# Worked example: Poisson's ratio, elastic constant C11 and density of crystals of three elements

The table below lists the Poisson's ratio, elastic constant C11 and density of 10 crystals of three elements, all calculated with PBE in the unnamed plane-wave code.

```
crystal,Poisson's ratio,C11 (GPa),density (g/cm³)
Ti2MnIr (P4/mmm),0.2948,389,10.134
ZnHg3Se4 (P-43m),0.3421,58,7.103
InAuSb2 (R3m),0.4619,55,6.965
GaIn4Bi5 (I-4m2),0.3146,50,6.721
AlInO3 (cubic perovskite),0.3023,262,6.139
ZrGeN2 (R-3m),0.2451,300,6.082
ZnCdTe2 (R3m),0.3086,63,5.480
Ba6GaN5 (P6_3/mcm),0.3828,81,5.300
AlGa3Sb4 (P-4m2),0.2405,86,5.002
Zn3TeS2 (P3m1),0.2884,99,4.642
```

As a rule, a higher elastic constant C11 tends to come with a lower Poisson's ratio in this table, though not in every case. Compare Ti2MnIr and AlGa3Sb4. Ti2MnIr has the higher elastic constant C11, 389 GPa against 86 GPa. But its Poisson's ratio, 0.2948, is higher than the 0.2405 of AlGa3Sb4.